### Table: lattice parameter a and density, crystals of space group P3m1 that contain copper

Calculated lattice parameter a and density for 6 crystals of space group P3m1 that contain copper (MS2, GPAW 26.7.0). Unlike the other columns, the mean atomic mass follows from the formula alone.

```
crystal	a (Å)	mean atomic mass (u)	density (g/cm³)
ScCuNF	3.4852	35	4.0
CuBiNF	3.3367	76	7.7
CuPt	2.6854	129	16.1
InCuNF	3.5906	53	5.8
AlCuNF	3.1102	31	4.4
Ti2TaCu3	2.7581	78	8.9
```

On the whole, crystals with a larger lattice parameter a have a lower density, though not without exception. The trend fails for CuBiNF and AlCuNF. Although the lattice parameter a of CuBiNF is larger (3.3367 Å, against 3.1102 Å), its density is higher, at 7.7 g/cm³ against 4.4 g/cm³. Range of lattice parameter a: from 2.6854 Å for CuPt up to 3.5906 Å for InCuNF. Not all of these crystals need be possible to make. The calculations do not settle that, and some exist only on paper.